Maximum zone-centre phonon frequency without LO shift, elastic constant C11, elastic constant C13 and shear modulus of crystals of space group P-3m1

For 16 crystals of space group P-3m1 I give here the maximum zone-centre phonon frequency without LO shift, elastic constant C11, elastic constant C13 and shear modulus. The values come from my own calculations with PBE, run in VASP.

```
crystal     max. phonon at Γ, no LO shift (cm⁻¹)  C11 (GPa)  C13 (GPa)  shear modulus (GPa)
ScIn3O6                                   593.33        229       92.3                49.91
AlGa2N3                                   673.60        487       68.7               154.71
Rb2LiFeF6                                 553.47         41        6.1                 6.06
Ca2HN                                     741.32        126        0.9                23.29
ScGaInN3                                  623.20        344       85.7                96.64
NaLiV2O4                                  743.56        383       44.2               113.00
AlGa2InO6                                 658.80        273      112.0                71.43
LaAl2Pb2                                  237.06         76       30.9                23.65
Mg2SnSe3                                  287.60         94       38.3                31.79
BaMg2As2                                  262.52         87       24.1                33.01
SrMg2P2                                   302.14        110       27.0                40.98
SiGe                                      466.13        154       25.0                53.91
BaCd2P2                                   244.42        100       29.2                32.17
Rb3BrCl2                                  107.23         25       12.9                 7.31
Zn2PbN2                                   347.14        188       78.8                49.51
Cs2CrAgCl6                                293.47         20        1.4                 4.17
```

I find the highest maximum zone-centre phonon frequency without LO shift for NaLiV2O4 and the lowest for Rb3BrCl2, at 743.56 cm⁻¹ and 107.23 cm⁻¹ respectively. Where one crystal has a higher elastic constant C11 than another, its maximum zone-centre phonon frequency without LO shift is usually higher too. Compare BaCd2P2 and Rb2LiFeF6. Although the elastic constant C11 of BaCd2P2 (100 GPa) is higher than that of Rb2LiFeF6 (41 GPa), the maximum zone-centre phonon frequency without LO shift of BaCd2P2 (244.42 cm⁻¹) is lower than that of Rb2LiFeF6 (553.47 cm⁻¹). Likewise, ScIn3O6 runs against the tendency when set beside Ca2HN: its elastic constant C11 is higher (229 GPa against 126 GPa), while its maximum zone-centre phonon frequency without LO shift is lower (593.33 cm⁻¹ against 741.32 cm⁻¹).